**Calculated minimum direct gap and ionisation energy of films that contain strontium**

The following values of minimum direct gap and ionisation energy were computed for 8 films that contain strontium. All calculations were performed with PBE in VASP 6.6.1. Before the values were computed, the structures were relaxed with PBEsol.

```
crystal	crystal structure	film	minimum direct gap (eV)	ionisation energy (eV)
SrF2(311)	fluorite	10.4 Å	5.384	6.88
BaSrHf2O6(100)	I-42m	11.6 Å	3.764	5.79
Sr2ZnWO6(010)	P2_1/c	11.2 Å	2.209	6.01
SrSiN2(010)	P2_1/c	7.3 Å	1.946	3.53
SrTe(110)	rock salt	14.0 Å	1.575	4.15
Sr2PH(11-20)	P3m1	6.6 Å	1.082	3.16
SrPbTe2(110)	–	9 Å, Pb at the surface	1.011	5.01
SrZnNF(100)	P4/nmm	3.7 Å	0.881	2.99
```

On the whole, a larger minimum direct gap is accompanied by a higher ionisation energy, though some exceptions occur. The trend does not hold for SrSiN2(010) and SrPbTe2(110): although SrSiN2(010) has the larger minimum direct gap of the two (1.946 eV against 1.011 eV), its ionisation energy of 3.53 eV is lower than the 5.01 eV of SrPbTe2(110). The minimum direct gap ranges from 0.881 eV for SrZnNF(100) to 5.384 eV for SrF2(311).